Computed band gap and effective hole mass for crystals of four elements

This table brings together 7 crystals of four elements and their band gap and effective hole mass. The numbers come from PBEsol calculations run in SIESTA. The atomic positions and cell shapes were relaxed in advance, using rev-vdW-DF2. We did not calculate the mean atomic mass. It is simply worked out from the chemical formula.

```json
[
  {"crystal": "AlB3As2N2", "structure": "Pmm2", "band gap (eV)": 0.333, "mean atomic mass (u)": 30, "hole mass (mₑ)": 0.30},
  {"crystal": "MnGeBi2Te5", "structure": "P3m1", "band gap (eV)": 0.601, "mean atomic mass (u)": 132, "hole mass (mₑ)": 0.10},
  {"crystal": "TaAlPb2O6", "structure": "P4/mmm", "band gap (eV)": 1.357, "mean atomic mass (u)": 72, "hole mass (mₑ)": 0.47},
  {"crystal": "YGeSb3Te7", "structure": "P3m1", "band gap (eV)": 0.389, "mean atomic mass (u)": 118, "hole mass (mₑ)": 0.12},
  {"crystal": "Ge4TeSe2S", "structure": "Pm", "band gap (eV)": 0.526, "mean atomic mass (u)": 76, "hole mass (mₑ)": 0.31},
  {"crystal": "LaGe2SbTe5", "structure": "P3m1", "band gap (eV)": 0.580, "mean atomic mass (u)": 116, "hole mass (mₑ)": 0.24},
  {"crystal": "AlB3P2N2", "structure": "Pmm2", "band gap (eV)": 0.450, "mean atomic mass (u)": 19, "hole mass (mₑ)": 0.36}
]
```

If you sort the crystals by effective hole mass, the mean atomic mass generally falls as you go, if not at every single step. Not all crystals follow this pattern. The effective hole mass is larger for TaAlPb2O6 (0.47 mₑ) than for AlB3As2N2 (0.30 mₑ), whereas the mean atomic mass of TaAlPb2O6 (72 u) is higher than that of AlB3As2N2 (30 u).